### Effective hole mass, minimum direct gap and effective electron mass for crystals that contain indium

Calculations with revPBE in FLEUR provided the effective hole mass, minimum direct gap and effective electron mass for the 6 crystals that contain indium in the following table. All calculations use structures relaxed beforehand with PBE. No calculation is needed for the mean atomic mass, which is determined by the formula.

| crystal | mean atomic mass (u) | hole mass (mₑ) | minimum direct gap (eV) | electron mass (mₑ) |
|---|---|---|---|---|
| InB3N4 (P-43m) | 25 | 0.964 | 3.43 | 0.9 |
| ScInN2 (R-3m) | 47 | 0.424 | 2.33 | 0.7 |
| Sc3InN4 (C2/m) | 38 | 0.584 | 1.47 | 0.5 |
| In3I2Br (P-6m2) | 113 | 0.257 | 1.17 | 0.2 |
| InAlN2 (P3m1) | 42 | 0.400 | 0.93 | 0.1 |
| Sc3InN4 (Cmmm) | 38 | 0.442 | 0.83 | 0.3 |

Where the effective hole mass is larger, the mean atomic mass is in most cases lower. One case against the tendency: ScInN2, with a larger effective hole mass than InAlN2 (0.424 mₑ against 0.400 mₑ), has a mean atomic mass of 47 u, which is higher than the 42 u of InAlN2. The effective hole mass ranges from 0.257 mₑ for In3I2Br to 0.964 mₑ for InB3N4.